This file covers 6 crystals of space group I-42m that contain oxygen. Their formation energy, lattice parameter c and band gap are results of calculations with mBEEF in VASP 6.6.1, not measured values.

| crystal | formation energy (eV/atom) | c (Å) | band gap (eV) |
|---|---|---|---|
| Al4CN2O | -1.54 | 8.93 | 2.65 |
| AlCd2AgO4 | -1.65 | 8.96 | 0.46 |
| Mn2AlAgO4 | -2.01 | 8.59 | 0.25 |
| ZrSn3O8 | -2.19 | 10.77 | 2.42 |
| Zr3SnO8 | -3.22 | 10.62 | 4.28 |
| SrCaTi2O6 | -3.43 | 7.83 | 2.59 |

The values of the band gap and of the lattice parameter c appear unrelated across these crystals. The lattice parameter c ranges from 7.83 Å for SrCaTi2O6 to 10.77 Å for ZrSn3O8.